**Grüneisen parameter, Young's modulus and entropy at 298 K of crystals that contain beryllium**

What follows is a table of 10 crystals that contain beryllium with their Grüneisen parameter, Young's modulus and entropy at 298 K. None of the values is measured. All were calculated at the PET-OMAD-S level using UPET.

| crystal | Grüneisen parameter at 300 K | Young's modulus (GPa) | entropy at 298 K (J/(K·mol of atoms)) |
|---|---|---|---|
| Be5Pt (F-43m) | 1.61 | 333.8 | 14.4 |
| Zn2BeS3 (P3m1) | 0.82 | 101.2 | 24.9 |
| Be2TeSe (P-4m2) | 0.90 | 105.2 | 24.6 |
| Ti2BeRu (P4/mmm) | 1.58 | 167.9 | 24.7 |
| BeSe (zinc blende) | 0.83 | 125.4 | 21.9 |
| Be2SeS (P-4m2) | 0.83 | 138.7 | 18.6 |
| BeAl2Rh3 (P-3m1) | 1.84 | 255.2 | 24.6 |
| HfBeSi (P6_3/mmc) | 1.08 | 287.7 | 20.8 |
| BeS (zinc blende) | 0.74 | 153.2 | 15.4 |
| BeCu (CsCl type) | 1.68 | 175.4 | 23.0 |

On the whole, crystals with a higher Young's modulus also have a larger Grüneisen parameter, though the pattern is not without exceptions. BeS does not fit this tendency: its Young's modulus is higher than that of Be2TeSe (153.2 GPa against 105.2 GPa), yet its Grüneisen parameter is smaller (0.74 against 0.90). The 3 crystals that contain selenium have a mean Young's modulus of 123.1 GPa, the others one of 210.6 GPa.